# Lattice parameter a, longitudinal speed of sound, elastic constant C44 and Debye temperature of crystals of space group Pa-3 that contain arsenic

The table lists the calculated lattice parameter a, longitudinal speed of sound, elastic constant C44 and Debye temperature of 7 crystals of space group Pa-3 that contain arsenic, obtained with PET-OMAD-S in UPET.

```
crystal  a (Å)  longitudinal speed of sound (km/s)  C44 (GPa)  elastic Debye temperature (K)
PtAs2     5.99                               4.797      65.01                          340.3
AlAs      6.95                               5.404      40.46                          369.6
PdAs2     5.99                               4.934      45.99                          335.1
InAs      7.43                               3.749      25.68                          228.9
GaAs      6.94                               4.388      39.35                          308.1
SiAs2     6.03                               5.384      58.30                          392.8
NiAs2     5.72                               5.115      44.94                          358.1
```

Lattice parameter a and elastic constant C44 tend to move in opposite directions, a larger lattice parameter a mostly going with a lower elastic constant C44. The tendency does not hold for SiAs2 and NiAs2: the lattice parameter a of SiAs2 is larger (6.03 Å against 5.72 Å), while its elastic constant C44 is higher (58.30 GPa against 44.94 GPa). NiAs2 has the smallest lattice parameter a (5.72 Å), and InAs the largest (7.43 Å). Down the group the lattice parameter a neither rises nor falls steadily: AlAs 6.95 Å, GaAs 6.94 Å, InAs 7.43 Å.